We calculated the density and band gap of 7 crystals of space group R-3c with r2SCAN, using VASP 6.6.1. The values are collected below.

\begin{tabular}{lrr}
\hline
crystal & density (g/cm³) & band gap (eV) \\
\hline
Fe2Se3 & 7.15 & 0.0 \\
Al & 2.76 & 0.0 \\
SrHfO3 & 7.67 & 4.7 \\
TeO3 & 6.35 & 1.9 \\
Fe2S3 & 5.04 & 0.0 \\
TeS3 & 4.30 & 0.0 \\
TeSe3 & 6.03 & 0.0 \\
\hline
\end{tabular}

- Crystals with a higher density mostly have a larger band gap as well.
- Fe2Se3 and TeO3 break the pattern. Fe2Se3 has the higher density, 7.15 g/cm³ to 6.35 g/cm³, but its band gap is smaller, 0.0 eV to 1.9 eV.
- SrHfO3 has the highest density, at 7.67 g/cm³. Al has the lowest, at 2.76 g/cm³.